For each of 16 films that contain aluminium, the workflow calculated the mean nearest-neighbour distance and work function with PBE, using GPAW. The results are collected in the following table.

| crystal | crystal structure | film | mean nearest-neighbour distance (Å) | work function (eV) |
|---|---|---|---|---|
| MnAlGe(100) | – | 10 Å, Mn at the surface | 2.510 | 4.6 |
| Al3CoCuRu(010) | Amm2 | 4.1 Å | 2.513 | 4.7 |
| AlRh(110) | CsCl type | 4.2 Å | 2.566 | 4.8 |
| AlCu(111) | – | 8 Å, Al at the surface | 2.568 | 4.0 |
| Al2CuRu(110) | P4/mmm | 6.5 Å | 2.578 | 4.7 |
| AlSb2As3(001) | – | 8 Å, Sb at the surface | 2.608 | 4.4 |
| AlGa2As3(001) | – | 8 Å, Ga at the surface | 2.639 | 4.7 |
| ZnAl(11-20) | R-3m | 5.7 Å | 2.658 | 4.3 |
| Sc2AlAs3(001) | Immm | 5.7 Å | 2.663 | 4.0 |
| VAl3(100) | I4/mmm | 5.7 Å | 2.665 | 4.4 |
| Ca3Mg2Al5Si5(11-20) | – | 10 Å, Mg at the surface | 2.665 | 4.5 |
| TaAl3(100) | I4/mmm | 3.9 Å | 2.684 | 4.3 |
| Ba2Ca3Al5Si5(11-20) | – | 10 Å, Ba at the surface | 2.692 | 3.1 |
| Al2Ag(10-10) | – | 7 Å, Ag at the surface | 2.807 | 4.3 |
| Lu2Al2InAs(010) | Amm2 | 4.2 Å | 2.824 | 3.7 |
| Zr3Hf2Al(11-20) | – | 10 Å, Al at the surface | 3.004 | 3.6 |

For most pairs of crystals in the table, the one whose work function is larger has the smaller mean nearest-neighbour distance. Not every pair fits the tendency. The work function of Ca3Mg2Al5Si5(11-20) (4.5 eV) is larger than that of AlCu(111) (4.0 eV), but the mean nearest-neighbour distance of Ca3Mg2Al5Si5(11-20), 2.665 Å, is larger than the 2.568 Å found for AlCu(111). Of the crystals in the table, AlRh(110) has the largest work function, at 4.8 eV, and Ba2Ca3Al5Si5(11-20) the smallest work function, at 3.1 eV.